# Calculated lattice parameter c and mean nearest-neighbour distance of crystals of space group Pnma that contain phosphorus

Listed below are 9 crystals of space group Pnma that contain phosphorus together with their lattice parameter c and mean nearest-neighbour distance, as calculated in GPAW 26.7.0 at the PBEsol level.

| crystal | c (Å) | mean nearest-neighbour distance (Å) |
|---|---|---|
| ZrNbP | 8.241 | 2.5832 |
| FeMoP | 6.671 | 2.2781 |
| NbP | 6.451 | 2.4808 |
| MoP | 6.259 | 2.4471 |
| WP | 6.225 | 2.4573 |
| CrP | 5.898 | 2.2860 |
| MnP | 5.809 | 2.2466 |
| FeP | 5.733 | 2.2150 |
| CoP | 5.484 | 2.1858 |

Of the crystals listed, ZrNbP has the largest lattice parameter c (8.241 Å) and CoP the smallest (5.484 Å). The lattice parameter c and the mean nearest-neighbour distance tend to rise together: a larger lattice parameter c mostly goes with a larger mean nearest-neighbour distance. The trend does not hold for FeMoP and WP. Although the lattice parameter c of FeMoP is larger (6.671 Å against 6.225 Å), its mean nearest-neighbour distance of 2.2781 Å is smaller than the 2.4573 Å of WP. The series CrP 5.898 Å, MoP 6.259 Å, WP 6.225 Å replaces one element by the next one down its group, and the lattice parameter c goes up at some steps and down at others.